The following table covers 9 crystals that contain hafnium. Their densities of states near the Fermi level are not measured values but results of r2SCAN calculations that I carried out with VASP. The structures used here had previously been relaxed with PBEsol. The mean atomic mass follows directly from the formula and does not depend on the calculations.

| crystal | structure | DOS within 0.2 eV of the Fermi level (states/eV per atom) | mean atomic mass (u) |
|---|---|---|---|
| Hf6Ga2Re | P-62m | 0.955 | 155.18 |
| HfMoSe5 | I4mm | 0.595 | 95.61 |
| HfVO4 | I-4m2 | 0.560 | 48.90 |
| HfMo2N3 | P-3m1 | 0.482 | 68.74 |
| Hf4Al2CN | P-3m1 | 0.341 | 99.24 |
| HfNiSiGe | Pmn2_1 | 0.294 | 84.47 |
| HfTi3WC5 | R3m | 0.203 | 56.60 |
| HfH2 | I4/mmm | 0.154 | 60.17 |
| Cs2HfTiBr6 | P-3m1 | 0.076 | 97.16 |

At 0.955 states/eV per atom, the density of states near the Fermi level of Hf6Ga2Re is the highest in the set. The lowest density of states near the Fermi level belongs to Cs2HfTiBr6, with 0.076 states/eV per atom. Sorting the crystals by mean atomic mass does not bring their densities of states near the Fermi level into any recognizable pattern. Although the mean atomic mass is almost equal for HfMoSe5 (95.61 u) and Cs2HfTiBr6 (97.16 u), the density of states near the Fermi level is 0.595 states/eV per atom for HfMoSe5 and 0.076 states/eV per atom for Cs2HfTiBr6.